Computed ionisation energy and minimum direct gap of films with (11-20) faces

For each of 9 films with (11-20) faces, the ionisation energy and minimum direct gap were calculated with r2SCAN in VASP and entered in the table below. No relaxation was performed at this stage. The structures had already been relaxed with PBEsol.

```
crystal         crystal structure                    film  ionisation energy (eV)  minimum direct gap (eV)
AlIn2P3(11-20)               P3m1                   8.1 Å                    5.67                      1.9
Mg5SeS4(11-20)                R3m                   8.1 Å                    6.57                      3.7
Ga3AsP2(11-20)               P3m1                   5.8 Å                    5.46                      0.8
InAlN2(11-20)                   –  7 Å, Al at the surface                    5.70                      1.5
Al2BiAs(11-20)                R3m                   4.2 Å                    5.28                      2.0
MgTe(11-20)              wurtzite                  16.0 Å                    6.19                      3.3
NaYSO(11-20)                 P3m1                   8.5 Å                    5.01                      3.5
MgBeO2(11-20)                P3m1                  13.5 Å                    5.42                      4.1
Cd2TeSe(11-20)               P3m1                   8.9 Å                    5.83                      2.0
```

- Of the crystals in the table, Mg5SeS4(11-20) has the highest ionisation energy, at 6.57 eV, and NaYSO(11-20) the lowest, at 5.01 eV.
- Between ionisation energy and minimum direct gap the table reveals no consistent trend.
- The 3 crystals that contain magnesium have a mean ionisation energy of 6.06 eV, the remainder one of 5.49 eV.
- Similar values of ionisation energy need not imply similar values of minimum direct gap: Ga3AsP2(11-20) and MgBeO2(11-20) have 5.46 eV and 5.42 eV, but 0.8 eV and 4.1 eV.